**Calculated change in volume per atom, density of states near the Fermi level and distance to the site's neighbours of point defects in crystals that contain tungsten**

The following table collects calculated values of the change in volume per atom, density of states near the Fermi level and distance to the site's neighbours for 15 point defects in crystals that contain tungsten. Each value was obtained with PBEsol, as implemented in VASP.

\begin{tabular}{lrrrrr}
\hline
crystal & crystal structure & defect & change in volume (\%) & DOS within 0.4 eV of the Fermi level (states/eV per atom) & mean distance to neighbours (Å) \\
\hline
WSi2 & I4/mmm & 10\% Ga, −0.5\% biaxial strain in the (001) plane & 0.99 & 0.21 & 2.637 \\
Al5CuW2 & P4/mmm & Ge-doped, cell of 32 atoms & -0.02 & 0.21 & 2.754 \\
W3MoSi8 & P2/m & Hf-doped, cell of 24 atoms & 2.01 & 0.23 & 2.657 \\
Ir3WO8 & R-3 & 6.25\% N & 0.12 & 0.25 & 1.904 \\
WB2 & P6\_3/mmc & Cr-doped, cell of 48 atoms & -0.83 & 0.29 & 2.290 \\
WO2 & rutile & 6.25\% N & 0.68 & 0.31 & 1.947 \\
NbWC & P3m1 & Mo-doped, cell of 27 atoms & 0.00 & 0.38 & 2.115 \\
HfWC & P3m1 & N-doped, cell of 27 atoms & -0.32 & 0.40 & 2.184 \\
CoWSi4 & P4/mmm & Al-doped, cell of 24 atoms & 3.56 & 0.43 & 2.459 \\
IrWO4 & P-42\_1m & 12.5\% Nb & 0.29 & 0.43 & 2.014 \\
WSiC2 & R3m & Sb-doped, cell of 28 atoms & 2.85 & 0.43 & 2.132 \\
Ir3W & P6\_3/mmc & 16.7\% Ta & 0.36 & 0.52 & 2.745 \\
W2B & I4/mcm & 25\% C & -0.91 & 0.56 & 2.360 \\
WMo3 & Immm & 3.7\% Ta & 0.37 & 0.58 & 2.740 \\
PtRhW6 & P4/mmm & Ga-doped, cell of 32 atoms & -0.11 & 0.78 & 2.790 \\
\hline
\end{tabular}

Ge-doped Al5CuW2 and Ir3W with 16.7% Ta have nearly the same distance to the site's neighbours, at 2.754 Å and 2.745 Å. Their densities of states near the Fermi level, however, differ clearly: 0.21 states/eV per atom and 0.52 states/eV per atom. No clear trend connects the distance to the site's neighbours with the density of states near the Fermi level here.